# The formation energy, density and mean nearest-neighbour distance of crystals of space group I-42d from calculation

The table lists the calculated formation energy, density and mean nearest-neighbour distance of 12 crystals of space group I-42d, obtained with PET-OMat-S+D3(BJ) in UPET 0.3.1. Mean atomic masses are taken from the formulas, not from the calculations.

```
crystal     formation energy (eV/atom)  mean atomic mass (u)  density (g/cm³)  mean nearest-neighbour distance (Å)
MgSiN2                           -1.33                  20.1              3.2                                 1.84
ZnGeP2                           -0.20                  50.0              4.2                                 2.33
AgGaS2                           -0.58                  60.4              4.7                                 2.35
GaAlAs2                          -0.35                  61.6              4.5                                 2.46
Mg2TeSe                          -1.01                  63.8              3.6                                 2.62
NaInSe2                          -0.79                  73.9              4.2                                 2.66
InCuSe2                          -0.38                  84.1              5.7                                 2.46
LiInTe2                          -0.59                  94.2              4.9                                 2.72
Al2BiSb                           0.07                  96.2              5.2                                 2.69
Ti2GaPt2Sb                       -0.81                 112.9             10.2                                 2.57
Ga2BiSb                           0.01                 117.5              6.4                                 2.69
Hg2TeSe                          -0.12                 151.9              7.8                                 2.72
```

A larger mean nearest-neighbour distance mostly goes with a higher mean atomic mass. Mg2TeSe runs against this tendency: its mean nearest-neighbour distance is larger than that of InCuSe2 (2.62 Å vs. 2.46 Å), but its mean atomic mass is lower (63.8 u vs. 84.1 u). A pair with similar mean nearest-neighbour distance but clearly different mean atomic mass is Al2BiSb (2.69 Å, 96.2 u) and Hg2TeSe (2.72 Å, 151.9 u).